Computed lattice parameter a and transverse speed of sound of crystals of space group P-4m2 that contain platinum

The table below contains 16 crystals of space group P-4m2 that contain platinum. For each of them it gives the lattice parameter a and transverse speed of sound, which were calculated with MACE-MPA-0 using MACE.

| crystal | a (Å) | transverse speed of sound (km/s) |
|---|---|---|
| NiPd2PtGe2 | 3.73 | 1.73 |
| NiPdPt2Si2 | 3.99 | 2.11 |
| FePd3Pt4 | 3.93 | 2.15 |
| FeNi3Pt4 | 3.79 | 2.30 |
| FeCo3Pt4 | 3.81 | 2.47 |
| Co3Pd3PtW | 3.78 | 2.51 |
| Fe3Co2Pt7 | 3.84 | 2.54 |
| Fe2Ni3Pt3 | 3.74 | 2.55 |
| MnFeNi3Pt3 | 3.75 | 2.60 |
| Nb2Co3Pt3 | 3.84 | 2.87 |
| TiCo3Pt3Mo | 3.82 | 2.91 |
| Co3Ni3PtW | 3.62 | 2.97 |
| FeCo3Ni3Pt | 3.63 | 3.07 |
| Co3Ni3CuPt | 3.63 | 3.09 |
| MnCo3Ni3Pt | 3.62 | 3.09 |
| FeCo2Ni4Pt | 3.61 | 3.10 |

In most cases, a crystal whose transverse speed of sound is higher has a lattice parameter a that is smaller, although there are exceptions. Not every pair follows the trend. Nb2Co3Pt3, whose transverse speed of sound is higher than that of NiPd2PtGe2 (2.87 km/s versus 1.73 km/s), has a lattice parameter a of 3.84 Å, which is larger than the 3.73 Å found for NiPd2PtGe2. The lattice parameter a ranges from 3.61 Å for FeCo2Ni4Pt to 3.99 Å for NiPdPt2Si2. The mean lattice parameter a is 3.86 Å for the 4 crystals that contain palladium and 3.73 Å for all the others.